**Crystals with the fluorite structure that contain silicon and their density and mean nearest-neighbour distance**

Listed here are 9 crystals with the fluorite structure that contain silicon with their density and mean nearest-neighbour distance. The values come from calculations with SevenNet-l3i5, run in SevenNet. The mean atomic mass is not a calculated result. It follows from the chemical formula.

| crystal | mean atomic mass (u) | density (g/cm³) | mean nearest-neighbour distance (Å) |
|---|---|---|---|
| RuSi2 | 52.4 | 5.67 | 2.4630 |
| MnSi2 | 37.0 | 4.41 | 2.3868 |
| TiSi2 | 34.7 | 3.28 | 2.5776 |
| CaSi2 | 32.1 | 2.15 | 2.8889 |
| SiGe2 | 57.8 | 4.88 | 2.6761 |
| PtSi2 | 83.8 | 8.61 | 2.5059 |
| CoSi2 | 38.4 | 4.95 | 2.3238 |
| NiSi2 | 38.3 | 4.75 | 2.3535 |
| SiO2 | 20.0 | 4.15 | 1.9843 |

In this set, the density does not follow the mean nearest-neighbour distance in any recognizable way. Of the crystals listed, CaSi2 has the largest mean nearest-neighbour distance, 2.8889 Å, and SiO2 the smallest, 1.9843 Å.